### Lattice parameters a for a set of crystals of the Cu3Au type

PBEsol+D3(BJ) calculations performed in GPAW provide the lattice parameters a of the 17 crystals of the Cu3Au type collected here. The mean atomic mass is not a result of the calculations but follows directly from the chemical formula.

| crystal | a (Å) | mean atomic mass (u) |
|---|---|---|
| ScAl3 | 4.021 | 31.48 |
| TiAl3 | 3.898 | 32.20 |
| Al3Cu | 3.846 | 36.12 |
| Ni3Ge | 3.503 | 62.18 |
| ScGa3 | 3.983 | 63.53 |
| Ti3Sn | 4.048 | 65.58 |
| TiRh3 | 3.772 | 89.15 |
| Co3W | 3.524 | 90.16 |
| Ni3Pt | 3.580 | 92.79 |
| Cu3Pt | 3.632 | 96.43 |
| NbRu3 | 3.815 | 99.03 |
| InAg3 | 4.075 | 109.61 |
| In3Sb | 4.637 | 116.55 |
| PtMo3 | 3.887 | 120.73 |
| MnPt3 | 3.838 | 160.04 |
| Au3Pd | 4.004 | 174.33 |
| Pt3Sn | 3.965 | 175.99 |

Within this set, the mean atomic mass gives no useful indication of the lattice parameter a.